Values of maximum shift of a host atom and outward shift of the neighbours were calculated for 9 point defects in crystals that contain zinc using rigid-ion Morse in LAMMPS 22 Jul 2025 and are tabulated here.

| crystal | crystal structure | defect | max. shift of a host atom (Å) | mean outward shift of neighbours (Å) |
|---|---|---|---|---|
| ScZnAlO4 | Imma | Al-on-Sc antisite, cell of 28 atoms | 0.12 | -0.114 |
| Mg3ZnO4 | Pm | Zn-on-Mg antisite (site 2 of 3), cell of 32 atoms | 0.03 | -0.025 |
| MgZnO2 | P-6m2 | Zn-on-Mg antisite, cell of 32 atoms | 0.02 | -0.017 |
| Mg6ZnO7 | C2/m | Zn-on-Mg antisite (site 2 of 3), cell of 42 atoms | 0.02 | -0.015 |
| Mg2ZnO3 | C2/m | Zn-on-Mg antisite, −1% biaxial strain in the (11-20) plane, cell of 24 atoms | 0.01 | -0.013 |
| Mg4ZnO5 | R-3m | Mg-on-Zn antisite, cell of 40 atoms | 0.01 | 0.013 |
| MgZn7O8 | Amm2 | Mg-on-Zn antisite (site 3 of 4), cell of 32 atoms | 0.03 | 0.023 |
| Mg3MnZn2O6 | P3m1 | Mg-on-Zn antisite (site 2 of 2), cell of 36 atoms | 0.03 | 0.026 |
| Zn2GeSnO6 | R3 | Sn-on-Ge antisite, cell of 40 atoms | 0.12 | 0.105 |

The Sn-on-Ge antisite in Zn2GeSnO6 shows the largest outward shift of the neighbours in the table (0.105 Å). The smallest outward shift of the neighbours belongs to the Al-on-Sc antisite in ScZnAlO4 (-0.114 Å). In this set, the outward shift of the neighbours does not follow the maximum shift of a host atom in any clear way.